The maximum atomic spin moment, outward shift of the neighbours and maximum shift of a host atom of 8 hafnium vacancies were calculated with PBEsol, using GPAW 26.7.0, and are collected in the table.

<table>
<tr><th>crystal</th><th>crystal structure</th><th>defect</th><th>max. spin moment of an atom (μB)</th><th>mean outward shift of neighbours (Å)</th><th>max. shift of a host atom (Å)</th></tr>
<tr><td>ZrHfSe4</td><td>I-4m2</td><td>Hf vacancy, cell of 29 atoms</td><td>0.0</td><td>0.0</td><td>0.19</td></tr>
<tr><td>ZrHfN2Cl2</td><td>–</td><td>Hf vacancy, sheet, cell of 23 atoms</td><td>0.2</td><td>0.1</td><td>0.15</td></tr>
<tr><td>HfGe2N4</td><td>R3m</td><td>Hf vacancy (6-fold site), cell of 27 atoms</td><td>0.2</td><td>0.0</td><td>0.09</td></tr>
<tr><td>HfSiC2</td><td>R3m</td><td>Hf vacancy, cell of 27 atoms</td><td>0.2</td><td>0.0</td><td>0.21</td></tr>
<tr><td>Sr2HfTiO6</td><td>I4/m</td><td>Hf vacancy, cell of 39 atoms</td><td>0.3</td><td>0.1</td><td>0.20</td></tr>
<tr><td>ZrHf2TiO8</td><td>P-42m</td><td>Hf vacancy, cell of 23 atoms</td><td>0.3</td><td>0.2</td><td>0.30</td></tr>
<tr><td>HfGeO4</td><td>I4_1/a</td><td>Hf vacancy, cell of 23 atoms</td><td>0.5</td><td>0.2</td><td>0.49</td></tr>
<tr><td>YHfFe4</td><td>F-43m</td><td>Hf vacancy, cell of 23 atoms</td><td>1.8</td><td>0.0</td><td>0.43</td></tr>
</table>

The extremes of maximum atomic spin moment are the Hf vacancy in YHfFe4 with 1.8 μB and the Hf vacancy in ZrHfSe4 with 0.0 μB. Crystals with a larger maximum shift of a host atom mostly have a larger maximum atomic spin moment as well. The Hf vacancy in ZrHfSe4 and the Hf vacancy in HfGe2N4 go against this: the Hf vacancy in ZrHfSe4 has the larger maximum shift of a host atom (0.19 Å against 0.09 Å), yet its maximum atomic spin moment is smaller (0.0 μB against 0.2 μB).